Table of volume per atom and density for crystals that contain antimony

Using VASP and r2SCAN+rVV10, we calculated the volume per atom and density for 13 crystals that contain antimony, and the table shows the results. Mean atomic masses need no calculations of this kind, since the formula fixes them.

```
crystal        structure  mean atomic mass (u)  volume per atom (Å³)  density (g/cm³)
Ga2InSbAs2          Imm2                 87.64                  26.2              5.5
In2SbP             P-4m2                 95.59                  29.9              5.3
LaSb           rock salt                130.34                  34.9              6.2
InSbAsN             P3m1                 81.38                  22.4              6.0
GaInSbAs            Pmm2                 95.31                  28.4              5.6
B4SbN3              Amm2                 25.88                  15.1              2.9
Ga2SbAs           Pmn2_1                 84.03                  25.4              5.5
AlBSbN                Cm                 43.39                  15.7              4.6
InSb              P4/mmm                118.29                  28.4              6.9
TlSb2P3            P-6m2                 90.14                  27.7              5.4
Ca3SbAs            Pm-3m                 63.38                  32.6              3.2
Sb2Te2S              R3m                106.16                  29.6              6.0
TiCoSb      half-Heusler                 76.19                  16.6              7.6
```

No crystal in the table exceeds the volume per atom of LaSb, at 34.9 Å³, and none falls below that of B4SbN3, at 15.1 Å³. Look down the table and a trend appears: crystals whose mean atomic mass is higher usually have a volume per atom that is larger.

TlSb2P3 and Ca3SbAs go against this trend. TlSb2P3 has the higher mean atomic mass (90.14 u against 63.38 u), yet its volume per atom is smaller, at 27.7 Å³ against 32.6 Å³. The 3 crystals that contain nitrogen have a mean volume per atom of 17.7 Å³, compared with 28.0 Å³ for the rest.